Crystals of space group P4mm that contain silicon, with calculated lattice parameter a and density

For 13 crystals of space group P4mm that contain silicon, the lattice parameter a and density were calculated with PBEsol in the unnamed code and collected in the table below.

| crystal | a (Å) | density (g/cm³) |
|---|---|---|
| Ti2V2SiGe | 3.520 | 5.75 |
| Zr2V2SiGe | 3.667 | 6.59 |
| V2Mn2SiGe | 3.427 | 6.83 |
| HfSi3CN3 | 2.828 | 7.01 |
| Mo2Si3Ge | 3.216 | 7.07 |
| NbWSi3Ge | 3.247 | 8.43 |
| Ni2Pd2SiGe | 3.545 | 9.28 |
| Ta2Si3Ge | 3.280 | 9.73 |
| Hf2V2SiGe | 3.640 | 9.80 |
| W2Si3Ge | 3.228 | 10.56 |
| LaYPt4Si4 | 4.209 | 10.70 |
| TaWSi2Ge2 | 3.278 | 10.73 |
| IrRuSiGe | 2.899 | 12.22 |

The lattice parameter a ranged from 2.828 Å for HfSi3CN3 to 4.209 Å for LaYPt4Si4. The density and the lattice parameter a showed no evident connection among these crystals. Where a single element was replaced by the one below it in its group, the lattice parameter a rose at some steps and fell at others (Ti2V2SiGe 3.520 Å, Zr2V2SiGe 3.667 Å, Hf2V2SiGe 3.640 Å). For W2Si3Ge the density came to 10.56 g/cm³ and for LaYPt4Si4 to 10.70 g/cm³, almost the same, yet the lattice parameter a was 3.228 Å for W2Si3Ge and 4.209 Å for LaYPt4Si4.